Computed values of maximum gap near the Fermi level and maximum atomic spin moment for point defects in crystals that contain oxygen

The 7 point defects in crystals that contain oxygen in the table below are compared by their maximum gap near the Fermi level and maximum atomic spin moment, which were computed with GPAW at the SCAN level. For the structures, I used geometries that had been relaxed earlier with PBE.

| crystal | crystal structure | defect | max. gap near the Fermi level (eV) | max. spin moment of an atom (μB) |
|---|---|---|---|---|
| HfGeO4 | Cmmm | 12.5% N | 0.36 | 0.30 |
| Al3InO6 | R3 | 16.7% N | 1.58 | 0.29 |
| SiGe3O8 | P2 | F interstitial, cell of 25 atoms | 1.76 | 0.43 |
| Sr2Ta2O7 | Fd-3m | Sr vacancy, cell of 43 atoms | 2.23 | 0.38 |
| Ta2O5 | Cmmm | 20% F | 2.32 | 0.58 |
| Li4H3BrO3 | P2_1/m | 12.5% Co | 2.49 | 1.72 |
| Si3GeO8 | C2 | Li interstitial, cell of 25 atoms | 3.22 | 0.23 |

Comparing the maximum atomic spin moment with the maximum gap near the Fermi level, no clear relation between the two can be seen for these crystals.